The following table gives calculated values for 11 crystals that contain tantalum. The volume per atom, formation energy and density of states near the Fermi level were computed with PBE, and all runs were performed with GPAW 26.7.0.

| crystal | structure | volume per atom (Å³) | formation energy (eV/atom) | DOS within 0.2 eV of the Fermi level (states/eV per atom) |
|---|---|---|---|---|
| Ta5Nb | Pmmm | 18.58 | 0.168 | 1.2 |
| TaCoRe | P3m1 | 14.93 | 0.060 | 1.0 |
| Ta3W | Cmmm | 17.67 | -0.020 | 1.1 |
| TaMo | Cmmm | 16.89 | -0.093 | 0.7 |
| TaNbMnCr3 | R3m | 13.72 | -0.105 | 1.4 |
| Ta4C5 | I4/m | 12.13 | -0.187 | 0.4 |
| TaNbV3Mn | R3m | 14.72 | -0.206 | 0.5 |
| TaNi3 | Pmmn | 12.37 | -0.364 | 0.6 |
| Ta2Au2P3Cl3 | Amm2 | 19.69 | -0.379 | 0.4 |
| Ta2NbTe6 | Cm | 27.40 | -0.401 | 0.4 |
| TaNbVC3 | P3m1 | 10.55 | -0.559 | 0.4 |

At the upper end of the range, Ta5Nb reaches a formation energy of 0.168 eV/atom. At the lower end stands TaNbVC3, with -0.559 eV/atom. The table shows a tendency for formation energy and density of states near the Fermi level to increase together, though not without exceptions. This does not hold for TaCoRe and TaNbMnCr3. The formation energy is 0.060 eV/atom for TaCoRe and -0.105 eV/atom for TaNbMnCr3, while the density of states near the Fermi level is 1.0 states/eV per atom and 1.4 states/eV per atom, so the density of states near the Fermi level of TaCoRe is lower.